# Results for ionisation energy, minimum direct gap and electron affinity of sheets that contain aluminium

The table lists the ionisation energy, minimum direct gap and electron affinity of 7 sheets that contain aluminium, as calculated with LDA in GPAW. Before the values were calculated, the structures were relaxed with r2SCAN+D3(BJ).

| crystal | form | ionisation energy (eV) | minimum direct gap (eV) | electron affinity (eV) |
|---|---|---|---|---|
| AlTe | single layer | 5.22 | 1.848 | 3.41 |
| AlClO | single layer | 7.99 | 6.113 | 2.15 |
| AlHO2 | 4 layers | 5.86 | 5.121 | 0.74 |
| AlCl3 | 4 layers | 7.59 | 5.284 | 2.38 |
| AlSe | 5 layers | 5.04 | 1.986 | 3.88 |
| Al2GaTe3 | 2 layers | 4.94 | 1.580 | 3.39 |
| ScAlCl6 | 2 layers | 8.16 | 3.647 | 4.51 |

Where the ionisation energy is higher, the minimum direct gap is mostly larger too. This tendency is not followed by ScAlCl6 and AlCl3. Although ScAlCl6 has the higher ionisation energy (8.16 eV, compared with 7.59 eV for AlCl3), its minimum direct gap of 3.647 eV is smaller than the 5.284 eV of AlCl3.

Of all entries, ScAlCl6 has the highest ionisation energy, at 8.16 eV, while Al2GaTe3 has the lowest, at 4.94 eV. Averaged over the 3 crystals that contain chlorine, the ionisation energy is 7.91 eV, while the remaining crystals average 5.27 eV.